The table below lists shear modulus and density for 10 crystals that contain magnesium, all calculated with MACE-MPA-0 in MACE 0.3.16.

| crystal | shear modulus (GPa) | density (g/cm³) |
|---|---|---|
| Mg2Sc6C (Fm-3m) | 27.6 | 2.772 |
| Mg2InTlH6 (P4/mmm) | 22.2 | 4.906 |
| MgAl3GaCdO8 (R3m) | 71.5 | 4.668 |
| Mg3Cd2Se2S3 (R3m) | 16.1 | 3.521 |
| MgInAgSe3 (Cm) | 13.1 | 4.713 |
| Mg3B2S6 (Pnnm) | 26.9 | 2.358 |
| Mg7Zr (Fm-3m) | 20.2 | 2.375 |
| MgZnGe2Sb4 (I-4) | 11.6 | 4.862 |
| Mg2ZnCdSe4 (Cm) | 17.4 | 4.162 |
| MgZn8CdO10 (P3m1) | 36.2 | 5.321 |

Of all entries, MgAl3GaCdO8 has the highest shear modulus, at 71.5 GPa, and MgZnGe2Sb4 the lowest, at 11.6 GPa. Sorting the table by shear modulus does not bring the density into any clear order. Among the crystals that contain selenium, 3 in number, the mean shear modulus is 15.5 GPa. For the other crystals it is 30.9 GPa.